Calculated maximum zone-centre phonon frequency without LO shift and density of states near the Fermi level for crystals that contain indium

What you see in the table are the maximum zone-centre phonon frequency without LO shift and density of states near the Fermi level of 15 crystals that contain indium, calculated with r2SCAN using the unnamed plane-wave code.

| crystal | structure | max. phonon at Γ, no LO shift (cm⁻¹) | DOS within 0.2 eV of the Fermi level (states/eV per atom) |
|---|---|---|---|
| InAu2Sn | P-6m2 | 151 | 0.295 |
| Sc3InB | Pm-3m | 460 | 0.788 |
| InCd3 | Cu3Au type | 117 | 0.315 |
| NaSrIn2 | Heusler | 149 | 0.449 |
| In2Ni | CdI2 type | 205 | 0.596 |
| In2PN | P3m1 | 497 | 0.092 |
| NaIn | Fd-3m | 176 | 0.156 |
| GaInTe2 | P4/mmm | 118 | 0.428 |
| InCd | WC type | 104 | 0.405 |
| InAuPd2 | P3m1 | 207 | 0.442 |
| GaIn3Sb2P2 | R3m | 341 | 0.023 |
| In2Rh | antifluorite | 164 | 0.492 |
| Sc2InCo | P4/mmm | 264 | 0.427 |
| Ti2InB | P6_3/mmc | 602 | 0.560 |
| InAuPtSn | P3m1 | 180 | 0.416 |

If you look for a relation between the maximum zone-centre phonon frequency without LO shift and the density of states near the Fermi level here, you won't find a clear one. Of all the crystals here, Ti2InB has the highest maximum zone-centre phonon frequency without LO shift, at 602 cm⁻¹, and InCd has the lowest, at 104 cm⁻¹.